The gap between filled and empty levels and defect formation energy of 10 point defects in crystals that contain selenium were determined by PBE+D3(BJ) calculations in Quantum ESPRESSO 7.5 and are presented below.

```
crystal       crystal structure                                                                             defect  gap between filled and empty levels (eV)  defect formation energy (eV)
Ga3InSe3S                  P3m1                                                 Se-on-S antisite, cell of 32 atoms                                       0.7                           0.2
Sn2SeS3                    P3m1  S vacancy (site 2 of 3), −1% biaxial strain in the (0001) plane, cell of 23 atoms                                       0.6                           1.8
SiSnSe2S2                    Pm                                S vacancy (next to 2 Si and 1 Sn), cell of 23 atoms                                       0.4                           1.5
Bi2Sb2Te3Se3                 Pm                               Se vacancy (next to 2 Bi and 4 Sb), cell of 29 atoms                                       0.4                           1.9
Bi4Te3Se3                    Pm                                         Se vacancy (site 6 of 6), cell of 39 atoms                                       0.3                           1.7
Sb4Te5Se                   C2/m                                         Te vacancy (site 2 of 3), cell of 29 atoms                                       0.2                           1.5
Ga8Se7S                      P1                                                   H interstitial, cell of 33 atoms                                       0.0                           1.4
BiSeI                      Pnma                                                        I vacancy, cell of 23 atoms                                       0.0                           2.4
Bi4Te2Se                   R-3m                                                       Se vacancy, cell of 27 atoms                                       0.0                           2.2
Ga4Se3S                    P3m1                                                  Li interstitial, cell of 33 atoms                                       0.0                          -0.3
```

The present results reveal no clear association between defect formation energy and gap between filled and empty levels.